# Comparing mean nearest-neighbour distance and ionisation energy among films that contain beryllium

The table below lists the calculated mean nearest-neighbour distance and ionisation energy of 9 films that contain beryllium, obtained with PBE in GPAW 26.7.0.

| crystal | crystal structure | film | mean nearest-neighbour distance (Å) | ionisation energy (eV) |
|---|---|---|---|---|
| K4BeAsP(11-20) | R3m | 14.2 Å | 2.720 | 2.718 |
| LiBeAs(100) | P4/nmm | 9.4 Å | 2.378 | 4.215 |
| BeTe(11-20) | wurtzite | 4.0 Å | 2.360 | 5.891 |
| BeSnAs2(11-20) | R3m | 8.0 Å | 2.355 | 4.896 |
| BeGeAs2(11-20) | R3m | 9.7 Å | 2.295 | 5.031 |
| LiBeP(100) | P4/nmm | 5.4 Å | 2.276 | 4.500 |
| Be2Cd2TeS3(11-20) | P3m1 | 5.9 Å | 2.271 | 5.626 |
| BeSe(110) | zinc blende | 3.7 Å | 2.143 | 6.325 |
| BeSiN2(110) | I-42d | 7.2 Å | 1.707 | 6.040 |

At one end of the range sits BeSe(110), with an ionisation energy of 6.325 eV. At the other end is K4BeAsP(11-20), with 2.718 eV. Broadly, crystals with a higher ionisation energy tend to have a smaller mean nearest-neighbour distance.

Not every crystal follows this pattern. Compare BeTe(11-20) and LiBeP(100), whose ionisation energy values are 5.891 eV and 4.500 eV, respectively. Although the ionisation energy of BeTe(11-20) is higher, its mean nearest-neighbour distance (2.360 Å) is larger than that of LiBeP(100) (2.276 Å). The 4 crystals that contain arsenic have a mean ionisation energy of 4.215 eV, compared with 5.676 eV for the rest.